For this exercise we take 6 crystals of space group P-3m1 that contain arsenic and tabulate their minimum optical phonon frequency, bulk modulus, maximum zone-centre phonon frequency without LO shift and volume per atom. Every value was calculated with PBEsol, using VASP.

| crystal | min. optical phonon at Γ (cm⁻¹) | bulk modulus (GPa) | max. phonon at Γ, no LO shift (cm⁻¹) | volume per atom (Å³) |
|---|---|---|---|---|
| BaCd2As2 | 55 | 51 | 166 | 26.9 |
| BaMg2As2 | 92 | 49 | 266 | 26.4 |
| SrMg2As2 | 106 | 51 | 266 | 24.6 |
| CaMg2As2 | 111 | 53 | 278 | 22.9 |
| GaIn2As3 | 42 | 75 | 148 | 21.3 |
| Al3AsP2 | 108 | 101 | 343 | 16.7 |

- Looking down the volume per atom column, the values run from 16.7 Å³ for Al3AsP2 up to 26.9 Å³ for BaCd2As2.
- As a general tendency, where the volume per atom is larger, the bulk modulus is lower.
- Compare BaCd2As2 with BaMg2As2. The volume per atom of BaCd2As2 is larger (26.9 Å³ against 26.4 Å³), while its bulk modulus is higher (51 GPa against 49 GPa).
- Going down the group, the volume per atom increases without a break: CaMg2As2 22.9 Å³, SrMg2As2 24.6 Å³, BaMg2As2 26.4 Å³.